## Computed values: substitution energy, gap between filled and empty levels and maximum atomic spin moment of nitrogen-doped crystals

Here are 10 nitrogen-doped crystals. For each one the table gives the substitution energy, gap between filled and empty levels and maximum atomic spin moment. These are calculated values, from PBE runs in VASP.

| crystal | crystal structure | defect | substitution energy (eV) | gap between filled and empty levels (eV) | max. spin moment of an atom (μB) |
|---|---|---|---|---|---|
| Y2SiGeO7 | Cm | N-doped, cell of 33 atoms | 5.1 | 1.2 | 0.55 |
| MgSn2PbO6 | R3 | N-doped, cell of 30 atoms | 4.3 | 0.2 | 0.25 |
| LaClO | P4/nmm | N-doped, cell of 24 atoms | 5.7 | 0.4 | 0.50 |
| ZrHf2TiO8 | Pmm2 | N-doped, cell of 24 atoms | 5.3 | 0.7 | 0.52 |
| ScInSiGeO7 | P1 | N-doped, cell of 33 atoms | 4.7 | 1.2 | 0.56 |
| BaTiO3 | Amm2 | N-doped, cell of 30 atoms | 5.1 | 0.8 | 0.49 |
| SiGeO4 | Cmmm | N-doped, cell of 24 atoms | 4.3 | 0.6 | 0.54 |
| MgO | rock salt | N-doped, cell of 54 atoms | 6.0 | 0.0 | 0.44 |
| NaTlO2 | R-3m | N-doped, cell of 28 atoms | 4.6 | 0.1 | 0.47 |
| Sr2HfTiO6 | I4/m | N-doped, cell of 40 atoms | 5.4 | 0.5 | 0.48 |

N-doped Y2SiGeO7 has a maximum atomic spin moment of 0.55 μB, and N-doped SiGeO4 one of 0.54 μB. That is nearly the same. Yet the gap between filled and empty levels is 1.2 eV for N-doped Y2SiGeO7 and 0.6 eV for N-doped SiGeO4. On the whole, a crystal with a larger maximum atomic spin moment also has a larger gap between filled and empty levels. This is a tendency, not a law. Compare N-doped SiGeO4 and N-doped BaTiO3. N-doped SiGeO4 has the larger maximum atomic spin moment, 0.54 μB against 0.49 μB. But its gap between filled and empty levels, 0.6 eV, is smaller than the 0.8 eV of N-doped BaTiO3. Take the averages. The 3 crystals that contain germanium come to 1.0 eV in gap between filled and empty levels, and the rest to 0.4 eV. These are neutral defects. The pure elements serve as the source and sink of atoms for their energies.